For 11 crystals of two elements, maximum atomic spin moments as calculated with PBEsol using FLEUR. Unlike the other columns, mean atomic mass follows directly from the formula.

```
crystal    structure  max. spin moment of an atom (μB)  mean atomic mass (u)
GdSb       rock salt                             6.956                 139.5
GdIr3           R-3m                             6.950                 183.5
GdN      zinc blende                             6.904                  85.6
MnSb        P6_3/mmc                             3.620                  88.3
FeO           I4/mmm                             3.372                  35.9
FePd            R-3m                             2.893                  81.1
FeCo        I4_1/amd                             2.469                  57.4
GaFe3          Fm-3m                             2.405                  59.3
FeRu          P4/nmm                             2.285                  78.5
Co2Ni         P4/nmm                             1.699                  58.9
Fe3N4          Fd-3m                             1.403                  31.9
```

Where maximum atomic spin moment is larger, mean atomic mass is mostly higher as well. An exception is FeO: its maximum atomic spin moment is larger than that of FeRu (3.372 μB against 2.285 μB), yet its mean atomic mass is lower (35.9 u against 78.5 u). For GdIr3 and GdN, maximum atomic spin moment is nearly equal at 6.950 μB and 6.904 μB, yet mean atomic mass is 183.5 u and 85.6 u. The largest maximum atomic spin moment belongs to GdSb at 6.956 μB, the smallest maximum atomic spin moment to Fe3N4 at 1.403 μB.